### Calculated minimum direct gap and ionisation energy of films that contain arsenic

The following table gives the minimum direct gap and ionisation energy for 13 films that contain arsenic. Every entry is the result of a PBEsol calculation performed with SIESTA 5.4.2. Before these calculations, I relaxed the structures with a different method, r2SCAN.

| crystal | crystal structure | film | minimum direct gap (eV) | ionisation energy (eV) |
|---|---|---|---|---|
| TaAsO(010) | P2_1/c | 5.6 Å | 0.51 | 4.79 |
| Ga3AlAs4(11-20) | P3m1 | 6.0 Å | 0.97 | 5.37 |
| AlGa2As3(010) | Imm2 | 6.0 Å | 0.68 | 5.24 |
| AlGaInAs3(11-20) | P3m1 | 4.2 Å | 1.86 | 5.36 |
| AlAs(110) | zinc blende | 10.0 Å | 1.24 | 5.28 |
| BaHfAs2(11-20) | R-3m | 4.0 Å | 0.95 | 3.62 |
| Tl3AsSe3(11-20) | R3m | 4.9 Å | 1.84 | 4.35 |
| Al5As3P2(100) | I-4m2 | 5.9 Å | 0.45 | 5.28 |
| Al4Sb3As(11-20) | R3m | 10.7 Å | 0.94 | 4.82 |
| LuZnCuAs2(11-20) | P3m1 | 4.0 Å | 1.52 | 4.52 |
| GaIn4As5(11-20) | R3m | 4.2 Å | 1.88 | 5.17 |
| Al3AsPN(010) | Imm2 | 3.7 Å | 1.31 | 4.89 |
| Al2Ga3SbAs3N3(10-10) | P31m | 15.4 Å | 0.44 | 4.32 |

I have looked for a pattern linking minimum direct gap and ionisation energy in these data and found none that is clear. No crystal in the table exceeds Ga3AlAs4(11-20) in ionisation energy (5.37 eV), and none falls below BaHfAs2(11-20) (3.62 eV). The mean ionisation energy is 5.07 eV for the 8 crystals that contain aluminium and 4.49 eV for all the others. Although the minimum direct gap of BaHfAs2(11-20) (0.95 eV) is close to that of Al4Sb3As(11-20) (0.94 eV), their ionisation energies differ markedly, at 3.62 eV and 4.82 eV.